The distance to the site's neighbours, change in volume per atom and substitution energy of hafnium-doped crystals

We collect here the distance to the site's neighbours, change in volume per atom and substitution energy of 14 hafnium-doped crystals. r2SCAN calculations in VASP provide every value.

```
crystal    crystal structure                      defect  mean distance to neighbours (Å)  change in volume (%)  substitution energy (eV)
NiO                     R-3m  Hf-doped, cell of 28 atoms                           2.0859                   4.0                     −3.03
ZnO                 wurtzite  Hf-doped, cell of 36 atoms                           1.9673                   3.4                     −2.20
TiAl3             Cu3Au type  Hf-doped, cell of 32 atoms                           2.8367                   1.1                      0.10
TaV2             cubic Laves  Hf-doped, cell of 24 atoms                           3.0131                   0.9                      0.64
ScIr2            cubic Laves  Hf-doped, cell of 24 atoms                           3.0818                  −0.1                      0.27
Pa3Sb4                 I-43d  Hf-doped, cell of 28 atoms                           3.0888                  −1.1                      0.71
SrAgBiSe3             P2_1/m  Hf-doped, cell of 24 atoms                           2.7349                  −2.6                     −2.05
Nb3Al                  Pm-3n  Hf-doped, cell of 32 atoms                           3.0447                   0.8                      0.07
YSc2N3                 P-3m1  Hf-doped, cell of 24 atoms                           2.2450                  −0.4                     −0.54
TaNbVN3                   R3  Hf-doped, cell of 24 atoms                           2.2111                   0.8                     −0.31
Zr2N                P4_2/mnm  Hf-doped, cell of 24 atoms                           2.2321                  −0.4                      0.01
TaNb2Ru2W               P4mm  Hf-doped, cell of 24 atoms                           2.7987                   0.5                     −0.46
TaN                  WC type  Hf-doped, cell of 36 atoms                           2.2580                   0.5                     −0.38
NbP                   I4_1md  Hf-doped, cell of 36 atoms                           2.5822                   0.7                     −0.25
```

- At the top of the range in substitution energy stands Hf-doped Pa3Sb4 with 0.71 eV. At the bottom stands Hf-doped NiO with −3.03 eV.
- A higher substitution energy usually goes with a larger distance to the site's neighbours, although the trend is not strict.
- Compare Hf-doped TaNbVN3 with Hf-doped SrAgBiSe3: the substitution energy of Hf-doped TaNbVN3, −0.31 eV, exceeds that of Hf-doped SrAgBiSe3, −2.05 eV, yet the distance to the site's neighbours of Hf-doped TaNbVN3, 2.2111 Å, is smaller than the 2.7349 Å of Hf-doped SrAgBiSe3.

Each defect is neutral, and its energy counts atoms as exchanged with the pure elements.